The table lists 11 crystals that contain gallium together with their minimum direct gaps, as calculated with LDA in GPAW 26.7.0 with local orbitals. For the geometry, we relied on structures relaxed earlier with PBE. The mean atomic mass needs no calculation, since the formula fixes it.

```json
[
  {"crystal": "AlGa2As2P", "structure": "Imm2", "minimum direct gap (eV)": 0.893, "mean atomic mass (u)": 57.87},
  {"crystal": "GaInN2", "structure": "P3m1", "minimum direct gap (eV)": 0.237, "mean atomic mass (u)": 53.14},
  {"crystal": "GaAlP2", "structure": "P3m1", "minimum direct gap (eV)": 1.545, "mean atomic mass (u)": 39.66},
  {"crystal": "AlGaO3", "structure": "Pnma", "minimum direct gap (eV)": 2.283, "mean atomic mass (u)": 28.94},
  {"crystal": "AlGa2P3", "structure": "P3m1", "minimum direct gap (eV)": 1.626, "mean atomic mass (u)": 43.23},
  {"crystal": "Ga2HgTe4", "structure": "I-4", "minimum direct gap (eV)": 0.529, "mean atomic mass (u)": 121.49},
  {"crystal": "ScGaO3", "structure": "Pnma", "minimum direct gap (eV)": 3.881, "mean atomic mass (u)": 32.54},
  {"crystal": "Ga2In3BN6", "structure": "Cm", "minimum direct gap (eV)": 0.434, "mean atomic mass (u)": 48.23},
  {"crystal": "GaInO3", "structure": "Pnma", "minimum direct gap (eV)": 1.357, "mean atomic mass (u)": 46.51},
  {"crystal": "Ga2CdTe4", "structure": "I-4", "minimum direct gap (eV)": 0.868, "mean atomic mass (u)": 108.89},
  {"crystal": "ZnGa2Te4", "structure": "I-4", "minimum direct gap (eV)": 0.869, "mean atomic mass (u)": 102.18}
]
```

Of the crystals in the table, ScGaO3 has the largest minimum direct gap, at 3.881 eV, and GaInN2 the smallest, at 0.237 eV. Where the mean atomic mass is higher, the minimum direct gap is usually smaller. Ga2CdTe4 and GaInN2 go against this. The mean atomic mass of Ga2CdTe4 is higher (108.89 u versus 53.14 u), but its minimum direct gap, 0.868 eV, is larger than the 0.237 eV of GaInN2. For the 3 crystals that contain oxygen, the minimum direct gap comes to 2.507 eV on average, against 0.875 eV for the remaining ones.